## Crystals with the Heusler structure: mean nearest-neighbour distance, elastic constant C44 and Poisson's ratio

The table below lists 8 crystals with the Heusler structure. For each crystal it gives the mean nearest-neighbour distance, elastic constant C44 and Poisson's ratio. All values were calculated with PBEsol in VASP 6.6.1.

| crystal | mean nearest-neighbour distance (Å) | C44 (GPa) | Poisson's ratio |
|---|---|---|---|
| Ca2LiTl | 3.30 | 30.52 | 0.209 |
| Li2MgPb | 2.91 | 41.20 | 0.243 |
| TaAlFe2 | 2.53 | 147.46 | 0.244 |
| FeRu2Sn | 2.66 | 116.60 | 0.314 |
| Li2TlPb | 3.00 | 20.93 | 0.324 |
| ZnNi2Si | 2.44 | 94.73 | 0.383 |
| LaZnHg2 | 3.11 | 7.52 | 0.438 |
| LaAlHg2 | 3.13 | 5.73 | 0.451 |

The mean nearest-neighbour distance and the elastic constant C44 tend to move in opposite directions. Where the mean nearest-neighbour distance is larger, the elastic constant C44 is usually lower. A few crystals may not follow this. Here is one exception. The mean nearest-neighbour distance of Ca2LiTl is 3.30 Å, and that of LaZnHg2 is 3.11 Å. So Ca2LiTl has the larger mean nearest-neighbour distance. But the elastic constant C44 of Ca2LiTl is higher: 30.52 GPa, compared with 7.52 GPa for LaZnHg2.